This table holds work function and mean nearest-neighbour distance for 10 films with (100) faces, all calculated in Quantum ESPRESSO at the PBEsol level.

```
crystal         crystal structure    film  work function (eV)  mean nearest-neighbour distance (Å)
TiW(100)                     Cmmm  11.0 Å                 3.9                                 2.65
ZrCo2Si2(100)              I4/mmm   7.4 Å                 4.6                                 2.32
CaLi2(100)                 I4/mmm   9.5 Å                 3.0                                 3.17
TiNbSi3Ge(100)                 C2   4.2 Å                 4.5                                 2.56
ZrPtGe2(100)               Pmn2_1   4.1 Å                 4.6                                 2.62
FeCo(100)                    Cmmm   9.7 Å                 4.2                                 2.38
WMo(100)                     Cmmm   6.3 Å                 4.1                                 2.59
Sr2Bi(100)                 I4/mmm  10.1 Å                 2.5                                 3.36
ZrNb3(100)                   Cmmm  11.5 Å                 3.6                                 2.75
Co2NiSi6(100)              I4/mmm   5.6 Å                 4.9                                 2.28
```

- Mean nearest-neighbour distance ranges from 2.28 Å for Co2NiSi6(100) to 3.36 Å for Sr2Bi(100).
- In most pairs of crystals, the one with the larger mean nearest-neighbour distance has the smaller work function.
- The tendency does not hold for ZrPtGe2(100) and FeCo(100). Despite a larger mean nearest-neighbour distance (2.62 Å against 2.38 Å), ZrPtGe2(100) has a larger work function, 4.6 eV against 4.2 eV.